**Distance to the site's neighbours and maximum atomic spin moment of point defects in crystals that contain lanthanum**

For 8 point defects in crystals that contain lanthanum, the distance to the site's neighbours and maximum atomic spin moment given here were computed with PBEsol, using the unnamed plane-wave code.

```
crystal    crystal structure                      defect  mean distance to neighbours (Å)  max. spin moment of an atom (μB)
LaCuO2                  R-3m                      25% Cd                            2.084                              0.13
LaCO                    C2/m   P-doped, cell of 24 atoms                            1.624                              0.17
La2MgHfO6             P2_1/c   N-doped, cell of 40 atoms                            2.134                              0.61
LaAlO3                  R-3c                      25% Ni                            1.932                              0.77
LaNbO4                I4_1/a  Re-doped, cell of 48 atoms                            1.851                              0.87
Ba2LaRuO6                P-1   S-doped, cell of 40 atoms                            2.302                              1.63
LaFeSi                P4/nmm  Cr-doped, cell of 24 atoms                            2.402                              1.95
BaLa2MnS5             I4/mcm  Eu-doped, cell of 36 atoms                            2.980                              6.61
```

No crystal here exceeds Eu-doped BaLa2MnS5 in maximum atomic spin moment, and none falls below LaCuO2 with 25% Cd, whose value of 0.13 μB compares with 6.61 μB for Eu-doped BaLa2MnS5. On the whole, the distance to the site's neighbours follows the maximum atomic spin moment. Where the maximum atomic spin moment is larger, the distance to the site's neighbours is usually larger too. Not every pair follows it, however. For Re-doped LaNbO4 the maximum atomic spin moment is 0.87 μB and for LaCuO2 with 25% Cd it is 0.13 μB, so Re-doped LaNbO4 has the larger maximum atomic spin moment, but its distance to the site's neighbours of 1.851 Å is smaller than the 2.084 Å found for LaCuO2 with 25% Cd.